Results for crystals of space group Amm2: density, volume per atom and formation energy

This section reports density, volume per atom and formation energy of 9 crystals of space group Amm2, computed with MACE-MPA-0 in MACE 0.3.16.

```
crystal      density (g/cm³)  volume per atom (Å³)  formation energy (eV/atom)
In4Au4SnSb3             9.19                  26.1                      -0.135
Nb2Co5Ir               10.95                  12.7                      -0.223
ZrTiFe2H2               6.73                  10.4                      -0.246
ZrTiSi4                 4.48                  15.5                      -0.600
PdPt3Si2               13.97                  14.8                      -0.668
Ta5Mo3N8               12.63                  10.7                      -0.729
Hf3CoPd2Ge3            11.58                  16.3                      -0.753
KTiSn2O6                3.48                  20.0                      -2.010
ZrSnPb2O6               8.11                  14.7                      -2.060
```

Of the crystals listed, In4Au4SnSb3 has the highest formation energy, at -0.135 eV/atom, and ZrSnPb2O6 the lowest, at -2.060 eV/atom. No clear relation between the density and the formation energy is apparent in this table.